# Formation energy and minimum optical phonon frequency across a set of crystals of space group Immm

In VASP, with PBEsol, the formation energy and minimum optical phonon frequency were calculated for 10 crystals of space group Immm, and the table reports the results. The column of mean atomic mass needs no calculation, since it follows from the formula.

```
crystal,formation energy (eV/atom),mean atomic mass (u),min. optical phonon at Γ (cm⁻¹)
Si3SnO8,-2.444,27.6,120.33
Sc4InN5,-1.616,36.5,119.03
RbO,-1.091,50.7,91.13
Ca5Se4S,-2.071,54.8,78.62
Mg3Hg2O5,-1.721,55.4,41.83
SrCd2O3,-1.597,60.1,-133.88
NbPd2,-0.461,101.9,136.88
VPt2,-0.575,147.0,109.73
NbPt2,-0.741,161.0,107.79
AgAu2,-0.051,167.3,69.64
```

The formation energy ranges from -2.444 eV/atom for Si3SnO8 to -0.051 eV/atom for AgAu2. Taken over the whole table, a higher formation energy is mostly found together with a higher mean atomic mass. Compare Ca5Se4S and Sc4InN5. Although the mean atomic mass of Ca5Se4S is higher (54.8 u against 36.5 u), its formation energy (-2.071 eV/atom) is lower than the -1.616 eV/atom of Sc4InN5. On average, the formation energy is -1.713 eV/atom for the 4 crystals that contain oxygen and -0.919 eV/atom for the rest.

As is customary, imaginary phonon frequencies are listed in this table as negative numbers. Any such value indicates that the structure is unstable in this form.